Calculated minimum direct gap, electron affinity and surface energy for films that contain bromine

The table lists minimum direct gap, electron affinity and surface energy for 13 films that contain bromine. All values were calculated with PBEsol in VASP.

| crystal | crystal structure | film | minimum direct gap (eV) | electron affinity (eV) | surface energy (J/m²) |
|---|---|---|---|---|---|
| AlAuAsBr(010) | Cc | 18.2 Å | 1.645 | 3.591 | 0.314 |
| BaSbBr(010) | Fdd2 | 5.1 Å | 0.921 | 2.727 | 0.308 |
| AgBi2S3Br(010) | P2_1/m | 4.0 Å | 1.459 | 3.979 | 0.252 |
| CdSbS2Br(010) | C2/m | 3.9 Å | 2.428 | 3.876 | 0.203 |
| MgSn2Br6(10-10) | P-31m | 18.5 Å | 2.018 | 4.002 | 0.175 |
| Cs2NaBr3(11-20) | P-3m1 | 7.1 Å | 3.674 | 1.671 | 0.165 |
| LiCuBr2(100) | Pmn2_1 | 8.0 Å | 2.093 | 3.086 | 0.146 |
| Tl2BrCl(11-20) | R-3m | 9.1 Å | 2.866 | 2.650 | 0.145 |
| Cs3I2Br(100) | Cmmm | 12.6 Å | 3.370 | 1.454 | 0.127 |
| InBr(010) | Cmcm | 6.0 Å | 2.307 | 2.687 | 0.126 |
| Cs2SnBrCl5(100) | I4mm | 3.7 Å | 2.837 | 3.995 | 0.112 |
| CuAgBr2(11-20) | R3m | 8.1 Å | 0.988 | 4.498 | 0.040 |
| CuBr(110) | zinc blende | 15.8 Å | 0.864 | 4.243 | -0.006 |

The largest minimum direct gap belongs to Cs2NaBr3(11-20) (3.674 eV), and the smallest minimum direct gap to CuBr(110) (0.864 eV). Minimum direct gap and electron affinity run in opposite directions, as a rule. A larger minimum direct gap mostly comes with a smaller electron affinity. Cs2SnBrCl5(100) and BaSbBr(010) go against this. Cs2SnBrCl5(100) has the larger minimum direct gap (2.837 eV against 0.921 eV) but the larger electron affinity (3.995 eV against 2.727 eV). Compare Tl2BrCl(11-20) (minimum direct gap 2.866 eV, electron affinity 2.650 eV) with Cs2SnBrCl5(100) (minimum direct gap 2.837 eV, electron affinity 3.995 eV). The minimum direct gap is nearly equal, the electron affinity is not.